The 12 crystals of space group Pmm2 in the table are listed with their minimum direct gaps. These were obtained from calculations with mBJ in VASP. The structures used here are those relaxed with PBE. Mean atomic masses are obtained from the formulas, independently of any calculation. Whether every crystal listed here can be made is not determined by these calculations, and some are known only as calculated structures.

```
crystal,mean atomic mass (u),minimum direct gap (eV)
MgHgTeSe,107.9,1.156
CdHgSeS,106.0,1.070
Ba2TaBiO6,76.1,3.246
Ba2ZrTiO6,51.0,3.583
SiGe,50.4,1.341
SrZr2SnO6,48.5,3.647
AlGaIn2N4,47.8,1.552
ZrGeSn2O8,44.1,2.275
CaZr2SnO6,43.7,4.087
Y2AlGaN4,41.3,2.572
SrCaZr2O6,40.6,4.544
KScTi2O6,27.6,4.172
```

In the table, SrCaZr2O6 has the largest minimum direct gap, at 4.544 eV, and CdHgSeS has the smallest minimum direct gap, at 1.070 eV. In most cases, a crystal whose mean atomic mass is higher has a smaller minimum direct gap. Ba2TaBiO6 and AlGaIn2N4 run against this tendency. Ba2TaBiO6 has the higher mean atomic mass, 76.1 u against 47.8 u, but its minimum direct gap, 3.246 eV, is larger than the 1.552 eV of AlGaIn2N4. ZrGeSn2O8 and CaZr2SnO6 have nearly the same mean atomic mass (44.1 u and 43.7 u) but clearly different values of minimum direct gap (2.275 eV and 4.087 eV).